This table holds effective electron mass and band gap for 6 crystals of space group R3 that contain oxygen. The values come from PBE calculations in FLEUR. Geometries were relaxed with PBEsol in a preceding step.

\begin{tabular}{lrr}
\hline
crystal & electron mass (mₑ) & band gap (eV) \\
\hline
Li2ZrMoO6 & 2.81 & 3.172 \\
LuAl2InO6 & 0.37 & 3.045 \\
Mg2Zn3CdO6 & 0.22 & 1.311 \\
Sc3BiO6 & 1.31 & 3.087 \\
ScGa2InO6 & 0.29 & 2.866 \\
Al2GaInO6 & 0.31 & 3.135 \\
\hline
\end{tabular}

- The band gap tends to be larger where the effective electron mass is larger.
- One exception: LuAl2InO6 has a larger effective electron mass than Al2GaInO6 (0.37 mₑ against 0.31 mₑ), while its band gap is smaller (3.045 eV against 3.135 eV).
- The band gap ranges from 1.311 eV for Mg2Zn3CdO6 to 3.172 eV for Li2ZrMoO6.